**Crystals with the bcc structure: density and lattice parameter a**

The values in the table are not measured but calculated: density and lattice parameter a for 9 crystals with the bcc structure, obtained with BLYP+D4 in VASP 6.6.1.

```
crystal  density (g/cm³)  a (Å)
W                  19.02   3.18
Ta                 16.30   3.33
Hf                 13.30   3.54
Ag                 10.19   3.28
Ni                  9.02   2.79
Sb                  7.35   3.80
V                   6.38   2.98
Ti                  4.67   3.24
Ca                  1.66   4.31
```

If we sort the crystals by density, the lattice parameter a goes up and down without a clear pattern. In this set, no crystal has a lattice parameter a above that of Ca (4.31 Å), and none has one below that of Ni (2.79 Å).